Below are the mean nearest-neighbour distance and band gap of 15 films with (110) faces that contain chlorine. All values come from calculations with PBEsol in VASP.

| crystal | crystal structure | film | mean nearest-neighbour distance (Å) | band gap (eV) |
|---|---|---|---|---|
| Ag3Au2Cl5(110) | – | 10 Å, Au at the surface | 2.673 | 0.0 |
| LiCuCl2(110) | – | 7 Å, Cu at the surface | 2.296 | 1.5 |
| Cs2TiBr2Cl4(110) | Imm2 | 18.0 Å | 2.655 | 1.7 |
| AgCl(110) | rock salt | 3.8 Å | 2.533 | 1.7 |
| K2PtCl6(110) | Fm-3m | 10.3 Å | 2.526 | 1.8 |
| LiAgCl2(110) | – | 7 Å, Ag at the surface | 2.535 | 2.0 |
| Cs2SnCl6(110) | Fm-3m | 7.3 Å | 2.679 | 2.9 |
| KNaCl2(110) | – | 9 Å, Na at the surface | 2.839 | 4.1 |
| RbCl(110) | CsCl type | 8.2 Å | 3.337 | 4.2 |
| CsCl(110) | rock salt | 12.2 Å | 3.368 | 4.3 |
| NaCl(110) | rock salt | 15.8 Å | 2.753 | 4.4 |
| NaLiCl2(110) | – | 7 Å, Na at the surface | 2.543 | 4.6 |
| Na3BrCl2(110) | I4/mmm | 8.6 Å | 2.794 | 4.7 |
| Li3ICl2(110) | I4/mmm | 13.7 Å | 2.508 | 4.7 |
| LiCl(110) | rock salt | 7.2 Å | 2.365 | 5.2 |

The largest mean nearest-neighbour distance belongs to CsCl(110), at 3.368 Å. The smallest mean nearest-neighbour distance belongs to LiCuCl2(110), at 2.296 Å. Sorting the crystals by band gap leaves the mean nearest-neighbour distance without any clear order, so the two appear unrelated in this set.